Crystals that contain oxygen: density and volume per atom

The density and volume per atom shown for these 15 crystals that contain oxygen come from PBE calculations run in VASP. Mean atomic masses come from the chemical formulas, not from the calculations.

| crystal | structure | density (g/cm³) | volume per atom (Å³) | mean atomic mass (u) |
|---|---|---|---|---|
| Cd3O2 | Im-3m | 3.8 | 32.70 | 73.8 |
| Hg2O | Cmcm | 8.3 | 27.72 | 139.1 |
| Lu4ZrO | F-43m | 8.3 | 27.01 | 134.5 |
| Sn2TeO3 | P6mm | 5.7 | 20.08 | 68.8 |
| Sr2NbO2 | I4/mmm | 5.1 | 19.40 | 60.0 |
| Al3BiO3 | P2_1/m | 4.5 | 17.91 | 48.3 |
| Zn3PbO | Pm-3m | 8.1 | 17.27 | 83.9 |
| Ga4O | I4/mmm | 5.8 | 16.92 | 59.0 |
| Au2ReO4 | F-43m | 9.1 | 16.88 | 92.0 |
| LiHf2O2 | P-3m1 | 8.1 | 16.21 | 79.2 |
| Li2O | P6/mmm | 1.2 | 14.12 | 10.0 |
| Zn2SnO3 | P-3 | 5.9 | 13.88 | 49.6 |
| SnTeO4 | I422 | 7.0 | 12.30 | 51.7 |
| NiGe3O4 | I-43m | 5.8 | 12.14 | 42.6 |
| SiO3 | Im-3m | 3.7 | 8.51 | 19.0 |

The volume per atom and the mean atomic mass mostly rise together across the table. Compared with Au2ReO4, Sn2TeO3 has the larger volume per atom (20.08 Å³ against 16.88 Å³) and still the lower mean atomic mass (68.8 u against 92.0 u). Cd3O2 has the largest volume per atom in the table (32.70 Å³). The smallest belongs to SiO3 (8.51 Å³).